### Computed density of states near the Fermi level and change in volume per atom for point defects in crystals that contain tellurium

I computed the density of states near the Fermi level and change in volume per atom for 13 point defects in crystals that contain tellurium with PBE+D3(BJ), using GPAW 26.7.0, and collect the results in the following table.

| crystal | crystal structure | defect | DOS within 0.4 eV of the Fermi level (states/eV per atom) | change in volume (%) |
|---|---|---|---|---|
| Hf2TeSe3 | P-3m1 | 16.7% N | 0.391 | -9.7 |
| HfTe2 | CdI2 type | Ti-doped, cell of 27 atoms | 0.310 | -1.3 |
| VMoTe2S2 | P-6m2 | 12.5% Cl | 0.642 | 1.1 |
| HfPtTeSe3 | P3m1 | Zr-doped, cell of 24 atoms | 0.235 | -0.3 |
| W3MoTe8 | Pm | 6.25% Bi | 0.324 | -0.3 |
| Nb2TeSe3 | P3m1 | 16.7% Sb, +1% biaxial strain in the (0001) plane | 0.779 | 0.6 |
| GaSbTeSe2 | R3m | Bi-doped, cell of 35 atoms | 0.186 | 0.5 |
| NbMoTe2Se2 | P-6m2 | Bi-doped, cell of 24 atoms | 0.417 | 0.1 |
| ScTaTe2Se2 | P3m1 | 12.5% Bi | 0.506 | -1.3 |
| PtTeS | P3m1 | 25% Sb | 0.300 | 5.7 |
| ZnCu5Te2S4 | P3m1 | 8.33% P | 0.420 | -0.3 |
| Pt2Te2SeS | P3m1 | P-doped, cell of 24 atoms | 0.272 | -0.3 |
| IrTe2 | CdI2 type | Bi-doped, cell of 27 atoms | 0.443 | 3.5 |

I looked for a connection between the density of states near the Fermi level and the change in volume per atom but see none that is clear. The mean change in volume per atom is -3.8 % among the 3 crystals that contain hafnium and 0.9 % among the others. The change in volume per atom ranges from -9.7 % for Hf2TeSe3 with 16.7% N up to 5.7 % for PtTeS with 25% Sb.